Films with (110) faces: maximum atomic spin moment and density of states near the Fermi level

The table holds calculated maximum atomic spin moment and density of states near the Fermi level. It covers 13 films with (110) faces. The calculations used PBEsol in GPAW 26.7.0.

| crystal | crystal structure | film | max. spin moment of an atom (μB) | DOS within 0.2 eV of the Fermi level (states/eV per atom) |
|---|---|---|---|---|
| Al2CoAg(110) | P4mm | 4.5 Å | 0.0 | 0.82 |
| V2FeRu(110) | P4/mmm | 8.3 Å | 1.2 | 1.11 |
| NbVO4(110) | I4_1md | 7.0 Å | 1.3 | 0.50 |
| Co(110) | – | 9 Å, Co at the surface | 1.8 | 1.11 |
| VAu4(110) | I4/m | 9.1 Å | 1.9 | 0.89 |
| Fe(110) | – | 14 Å, Fe at the surface | 2.4 | 1.05 |
| MnAlInCo(110) | – | 8 Å, In at the surface | 2.6 | 0.81 |
| MnAl(110) | P4/mmm | 15.5 Å | 2.7 | 0.66 |
| ZnFeNi2(110) | Pmmm | 8.1 Å | 2.8 | 0.71 |
| MnFe2Co(110) | P4mm | 7.9 Å | 2.8 | 1.20 |
| FeCoPt2(110) | – | 8 Å, Co at the surface | 2.9 | 1.10 |
| Mn2ZnAl(110) | P4/mmm | 5.8 Å | 3.0 | 0.82 |
| MnFe2Ni3(110) | – | 10 Å, Mn at the surface | 3.6 | 0.83 |

The largest maximum atomic spin moment belongs to MnFe2Ni3(110), at 3.6 μB. The smallest maximum atomic spin moment belongs to Al2CoAg(110), at 0.0 μB. Sorting by density of states near the Fermi level gives no clear order in the maximum atomic spin moment.

Of the crystals listed, 5 contain manganese. Mean maximum atomic spin moment: 2.9 μB. Mean for the remainder: 1.8 μB. Compare Al2CoAg(110) and MnAlInCo(110). Density of states near the Fermi level: 0.82 states/eV per atom and 0.81 states/eV per atom. Maximum atomic spin moment: 0.0 μB and 2.6 μB. Similar density of states near the Fermi level, different maximum atomic spin moment.